# Table of minimum direct gap and electron affinity for single layers that contain oxygen

For 8 single layers that contain oxygen, I calculated the minimum direct gap and electron affinity with r2SCAN in VASP, and the results are in the table below. All structures had been relaxed beforehand with PBE.

| crystal | minimum direct gap (eV) | electron affinity (eV) |
|---|---|---|
| GePbO2 | 3.22 | 2.1 |
| IO3 | 2.38 | 6.2 |
| V2O5 | 2.06 | 7.3 |
| CaHgH4O4 | 2.34 | 2.3 |
| Hg2MoO4 | 2.67 | 4.6 |
| BrO3 | 1.30 | 7.2 |
| CaZnH4O4 | 3.59 | 1.1 |
| CaCdH4O4 | 3.54 | 1.4 |

Broadly speaking, a crystal with a larger minimum direct gap has a smaller electron affinity, but the pattern is not strict. IO3 doesn't follow this. Its minimum direct gap is larger than that of CaHgH4O4 (2.38 eV against 2.34 eV), yet its electron affinity, 6.2 eV, is larger than the 2.3 eV of CaHgH4O4. Of all the crystals here, V2O5 has the largest electron affinity (7.3 eV) and CaZnH4O4 the smallest (1.1 eV).